## Calculated values for point defects in crystals that contain oxygen, maximum atomic spin moment and maximum gap near the Fermi level

The following table gives calculated maximum atomic spin moment and maximum gap near the Fermi level for 7 point defects in crystals that contain oxygen. The calculations used rev-vdW-DF2 and were carried out in VASP. Structural relaxation was done separately, with r2SCAN, ahead of the calculations reported here.

```
crystal,crystal structure,defect,max. spin moment of an atom (μB),max. gap near the Fermi level (eV)
Ag3SeNO3,R3c,"P-doped, cell of 32 atoms",0.2,0.69
CaO,rock salt,"Ge-doped, cell of 54 atoms",0.7,1.47
MgO2,Pa-3,"Li-doped, cell of 48 atoms",0.1,3.82
AlAgO2,R-3m,"Hg-doped, cell of 28 atoms",0.1,1.14
Y2Zr2O7,Fd-3m,"Zr vacancy, cell of 43 atoms",0.5,2.22
ThO2,fluorite,"F-doped, cell of 24 atoms",0.1,4.19
La3SO3,R-3,"Sb-doped, cell of 28 atoms",0.0,0.45
```

The maximum atomic spin moment spans a range from 0.0 μB for Sb-doped La3SO3 up to 0.7 μB for Ge-doped CaO. There is no clear connection here between maximum atomic spin moment and maximum gap near the Fermi level.